For 9 crystals that contain fluorine we calculated the transverse speed of sound, longitudinal speed of sound and elastic constant C11 with PET-MAD-S 1.6, running UPET, and the results are summarised below.

```
crystal             transverse speed of sound (km/s)  longitudinal speed of sound (km/s)  C11 (GPa)
Cs2SBrF6 (Fm-3m)                                 1.4                               2.671       39.7
CsRbHfF6 (P3m1)                                  1.6                               2.958       48.1
Rb4TiPtF12 (P-3m1)                               1.9                               3.354       59.5
Rb2ClF (P4/mmm)                                  2.0                               3.458       36.0
CaIF (P4/nmm)                                    2.1                               3.772       83.5
Sr3CdF8 (Pm-3m)                                  2.6                               5.089      135.7
Zr2HfMoF12 (R-3m)                                2.8                               5.626      130.5
Ga2In2N3F3 (R3)                                  2.9                               5.233      265.0
CsWN2F (P4/mmm)                                  3.7                               5.908      429.3
```

CsWN2F has the highest elastic constant C11 in the table (429.3 GPa), and Rb2ClF the lowest elastic constant C11 (36.0 GPa). The elastic constant C11 generally follows the transverse speed of sound: where one is higher, the other is usually higher. The tendency does not hold for Rb2ClF against CsRbHfF6: the transverse speed of sound is higher for Rb2ClF (2.0 km/s against 1.6 km/s), whereas its elastic constant C11 is lower (36.0 GPa against 48.1 GPa).